Each of the 8 point defects in crystals that contain hafnium below is given with its distance to the site's neighbours, change in volume per atom and maximum gap near the Fermi level. These were calculated with rev-vdW-DF2 in VASP.

| crystal | crystal structure | defect | mean distance to neighbours (Å) | change in volume (%) | max. gap near the Fermi level (eV) |
|---|---|---|---|---|---|
| ZrHfSe4 | P-3m1 | 6.25% Br, +1.5% biaxial strain in the (0001) plane | 2.8221 | 0.46 | 0.31 |
| ZrHfS4 | C2/m | 16.7% Bi | 2.7628 | 0.80 | 0.91 |
| HfSnS4 | P3m1 | 6.25% As | 2.7353 | 0.83 | 0.51 |
| ZrHf4S10 | C2/m | 5% As | 2.6903 | -0.58 | 0.46 |
| ZrHf3Se5S3 | Cm | Cl-doped, cell of 24 atoms | 2.6629 | -0.99 | 0.41 |
| Hf3SeS5 | P3m1 | Zr-doped, cell of 36 atoms | 2.6189 | 0.10 | 0.44 |
| HfS2 | CdI2 type | P-doped, cell of 27 atoms | 2.5635 | -1.46 | 0.58 |
| HfTiS4 | P-3m1 | Sc-doped, cell of 24 atoms | 2.5437 | 0.84 | 0.32 |

At 0.84 %, the change in volume per atom of Sc-doped HfTiS4 is the largest here. The change in volume per atom of P-doped HfS2, -1.46 %, is the smallest. The distance to the site's neighbours does not follow the change in volume per atom in any clear way.